### Electron affinity, minimum direct gap and ionisation energy across films that contain bromine

The table below lists 9 films that contain bromine with their electron affinity, minimum direct gap and ionisation energy, all calculated with PBEsol in GPAW 26.7.0.

```json
[
  {"crystal": "Ca2BrF3(010)", "crystal structure": "–", "film": "7 Å, Br at the surface", "electron affinity (eV)": 2.3, "minimum direct gap (eV)": 5.189, "ionisation energy (eV)": 7.500},
  {"crystal": "Li4BrCl3(010)", "crystal structure": "C2/m", "film": "7.3 Å", "electron affinity (eV)": 1.7, "minimum direct gap (eV)": 4.818, "ionisation energy (eV)": 6.555},
  {"crystal": "Cs3H3Br2F4(100)", "crystal structure": "–", "film": "9 Å, Br at the surface", "electron affinity (eV)": 2.3, "minimum direct gap (eV)": 4.023, "ionisation energy (eV)": 6.292},
  {"crystal": "Rb2CaH3Br(001)", "crystal structure": "–", "film": "15 Å, Br at the surface", "electron affinity (eV)": 2.4, "minimum direct gap (eV)": 3.681, "ionisation energy (eV)": 5.795},
  {"crystal": "NaBr(110)", "crystal structure": "rock salt", "film": "12.5 Å", "electron affinity (eV)": 2.3, "minimum direct gap (eV)": 3.663, "ionisation energy (eV)": 5.981},
  {"crystal": "Na4H2BrCl(11-20)", "crystal structure": "–", "film": "7 Å, Br at the surface", "electron affinity (eV)": 1.7, "minimum direct gap (eV)": 3.369, "ionisation energy (eV)": 5.003},
  {"crystal": "Tl2BrCl(11-20)", "crystal structure": "R-3m", "film": "6.8 Å", "electron affinity (eV)": 3.5, "minimum direct gap (eV)": 1.785, "ionisation energy (eV)": 5.199},
  {"crystal": "In2IBr(010)", "crystal structure": "Amm2", "film": "11.6 Å", "electron affinity (eV)": 3.7, "minimum direct gap (eV)": 1.510, "ionisation energy (eV)": 4.948},
  {"crystal": "Zn6As3BrCl2(10-10)", "crystal structure": "P31m", "film": "12.3 Å", "electron affinity (eV)": 4.3, "minimum direct gap (eV)": 0.620, "ionisation energy (eV)": 4.875}
]
```

The minimum direct gap ranges from 0.620 eV for Zn6As3BrCl2(10-10) up to 5.189 eV for Ca2BrF3(010). There is a tendency for the minimum direct gap to be larger where the ionisation energy is higher. The trend breaks for NaBr(110) and Rb2CaH3Br(001). Although NaBr(110) has the higher ionisation energy of the two (5.981 eV and 5.795 eV), its minimum direct gap is smaller, at 3.663 eV against 3.681 eV. A close match in ionisation energy does not mean a close minimum direct gap. Na4H2BrCl(11-20) and In2IBr(010) have 5.003 eV and 4.948 eV, but 3.369 eV and 1.510 eV.